## Calculated volume per atom and density for crystals that contain sulfur

The following table gives calculated volume per atom and density for 21 crystals that contain sulfur. The calculations used PET-OMAD-S and were carried out with UPET. Mean atomic masses are derived from the formulas and do not depend on the calculations.

| crystal | structure | volume per atom (Å³) | mean atomic mass (u) | density (g/cm³) |
|---|---|---|---|---|
| Zn3SO2 | Imm2 | 13.9 | 43.37 | 5.18 |
| Mg2ZnCuS4 | P4mm | 16.1 | 38.22 | 3.93 |
| Mg2SeS | P4/nmm | 18.8 | 39.91 | 3.52 |
| Ga4Cu2P2SeS3 | C2 | 19.4 | 53.59 | 4.59 |
| Mg2SnS3 | P-3m1 | 19.5 | 43.92 | 3.73 |
| Li4TiS4 | I-42m | 19.9 | 22.65 | 1.89 |
| TaVS5 | P2/m | 20.1 | 56.03 | 4.63 |
| Mg3Zn5S8 | Pm | 20.4 | 41.02 | 3.33 |
| MgZnS2 | P-4m2 | 20.8 | 38.45 | 3.06 |
| Zr2CdHgS6 | R32 | 22.0 | 68.78 | 5.20 |
| K3Li5S4 | P-43m | 22.6 | 23.35 | 1.72 |
| CdCu2SnTeS3 | Cm | 22.6 | 72.75 | 5.34 |
| NaCaYCu2S4 | P-42m | 22.9 | 45.26 | 3.28 |
| Mg3ZnSe2S2 | C2 | 23.4 | 45.04 | 3.20 |
| ZnCdSeS | R3m | 23.5 | 72.21 | 5.10 |
| In4Cu4Se7S | Imm2 | 23.7 | 81.15 | 5.70 |
| BePbSeS | P3m1 | 23.9 | 81.81 | 5.69 |
| Cd5TeSe2S2 | Imm2 | 27.8 | 91.17 | 5.45 |
| CdSnS2 | P-4m2 | 28.8 | 73.81 | 4.26 |
| Cd2TeS | Pmn2_1 | 29.1 | 96.12 | 5.49 |
| Pb4TeSe2S | P3m1 | 36.0 | 143.30 | 6.61 |

The density ranges from 1.72 g/cm³ for K3Li5S4 to 6.61 g/cm³ for Pb4TeSe2S. A higher mean atomic mass goes, for most of the crystals, with a higher density. Mg3ZnSe2S2 and Mg2ZnCuS4 run against the tendency: with a mean atomic mass of 45.04 u against 38.22 u, Mg3ZnSe2S2 has the higher mean atomic mass, whereas its density, 3.20 g/cm³ against 3.93 g/cm³, is lower. Density is the mean atomic mass divided by the volume per atom. For Mg3ZnSe2S2 the volume per atom is 23.4 Å³ and for Mg2ZnCuS4 it is 16.1 Å³, and this larger volume makes Mg3ZnSe2S2 less dense than Mg2ZnCuS4 despite its heavier atoms. The 4 crystals that contain tellurium have a mean density of 5.72 g/cm³, compared with 4.00 g/cm³ for the others.